This table contains calculated values of minimum direct gaps for 15 crystals of space group C222. The calculations used HSE06 and were carried out in VASP. The geometries are those obtained from an earlier relaxation with PBE. Unlike the other quantities, the mean atomic mass requires no calculation of the crystal. It is fixed by the formula.

| crystal | minimum direct gap (eV) | mean atomic mass (u) |
|---|---|---|
| ZrSi2O6 | 6.92 | 27 |
| ZrSi3O8 | 6.34 | 25 |
| Ti2GeO6 | 5.32 | 29 |
| Ti2CO6 | 4.72 | 23 |
| Hf3TiO8 | 4.60 | 59 |
| ZrHf2TiO8 | 4.50 | 52 |
| ZrHfGe2O8 | 4.49 | 45 |
| ZrGe3O8 | 4.05 | 36 |
| TiSn3O8 | 4.04 | 44 |
| ZrTi3O8 | 3.68 | 30 |
| Sn2CO6 | 3.35 | 38 |
| W2MoSi6 | 0.99 | 70 |
| ZrHf2TiS8 | 0.91 | 63 |
| Cd2HgTe3 | 0.78 | 135 |
| AlGaIn4As6 | 0.58 | 84 |

On the whole, minimum direct gap decreases as mean atomic mass increases. Entries with a higher mean atomic mass mostly show a smaller minimum direct gap. Hf3TiO8 and ZrTi3O8 deviate from this tendency. Hf3TiO8 has the higher mean atomic mass of the two (59 u against 30 u), yet its minimum direct gap is larger than that of ZrTi3O8 (4.60 eV against 3.68 eV). The largest value of minimum direct gap is found for ZrSi2O6, the smallest for AlGaIn4As6. The two values are 6.92 eV and 0.58 eV.